## Table of elastic constant C13, lattice parameter a and Poisson's ratio for crystals of space group P4mm that contain oxygen

For 8 crystals of space group P4mm that contain oxygen I ran MACE-MPA-0+D3(BJ) calculations in MACE 0.3.16 to get the elastic constant C13, lattice parameter a and Poisson's ratio. The values are in the table.

```
crystal      C13 (GPa)  a (Å)  Poisson's ratio
Bi2IBrO2            14  3.959             0.19
ZnPb3O4             16  4.038             0.30
Cu2Bi2SeSO2         68  3.910             0.33
TlSbO2               9  3.781             0.27
MgSn5O6             29  3.835             0.33
MgSn3O4             26  3.847             0.33
BaCaTi2O6           81  5.555             0.31
MgPbO2              20  3.983             0.30
```

The Poisson's ratio and the elastic constant C13 tend to rise together in this table, although a few rows break the pattern. MgSn5O6 and BaCaTi2O6 do not fit the trend: Poisson's ratio 0.33 against 0.31, yet elastic constant C13 29 GPa against 81 GPa, so the elastic constant C13 of MgSn5O6 is lower. I split the table: the 3 crystals that contain magnesium average 0.32 in Poisson's ratio, the remaining ones 0.28.